## Mean nearest-neighbour distance and band gap of films that contain indium

The values in the following table are the mean nearest-neighbour distance and band gap of 10 films that contain indium. I obtained them from PBE calculations carried out in VASP 6.6.1.

```
crystal,crystal structure,film,mean nearest-neighbour distance (Å),band gap (eV)
Al3InCu2(110),Fmm2,8.7 Å,2.553,0.0
InAs(010),rock salt,12.3 Å,2.786,0.0
InSb(010),Pmmn,6.1 Å,2.978,0.0
ScInN2(010),C2/m,4.9 Å,2.199,0.0
InNi2Sb(100),Pmn2_1,7.6 Å,2.526,0.0
Zr2InNi2(100),P4/mbm,7.2 Å,2.584,0.0
Al2InAs3(010),Imm2,6.2 Å,2.505,0.2
InBP2(11-20),R3m,7.4 Å,2.095,0.6
In5As2P3(11-20),R3m,6.4 Å,2.592,0.7
In2SeS(100),Pmn2_1,4.1 Å,2.553,1.1
```

The mean nearest-neighbour distance ranges from 2.095 Å for InBP2(11-20) to 2.978 Å for InSb(010). Sorting the crystals by band gap brings no clear order into their mean nearest-neighbour distance.